The table that follows gives calculated values of density and transverse speed of sound for 11 crystals that contain scandium. All calculations were run in the unnamed plane-wave code with r2SCAN.

```
crystal       structure  density (g/cm³)  transverse speed of sound (km/s)
ScAuSn     half-Heusler            8.867                               2.4
Sc5InN6            P2/m            5.058                               5.4
ScInN2           P4/mmm            6.471                               4.4
Y3Sc2InN6          P3m1            5.821                               4.5
Sc4GaN5            Immm            4.815                               5.5
Sc3GaN4            Pmmm            4.948                               5.4
Sc2AlN3            Immm            4.220                               6.2
ScAl2InN4        P4/mmm            5.398                               5.4
Sc3AlN4            C2/m            4.249                               6.1
La3ScGe3          P-6m2            5.569                               2.3
LaSc2AlO6            R3            4.874                               3.8
```

Broadly speaking, density and transverse speed of sound move in opposite directions: the crystals whose density is higher mostly show a lower transverse speed of sound. The tendency is not without exceptions. Thus ScAl2InN4 has a higher density than LaSc2AlO6 (5.398 g/cm³ against 4.874 g/cm³), yet its transverse speed of sound is higher: 5.4 km/s compared with 3.8 km/s. The highest density in the table, 8.867 g/cm³, belongs to ScAuSn, whereas Sc2AlN3 has the lowest, 4.220 g/cm³.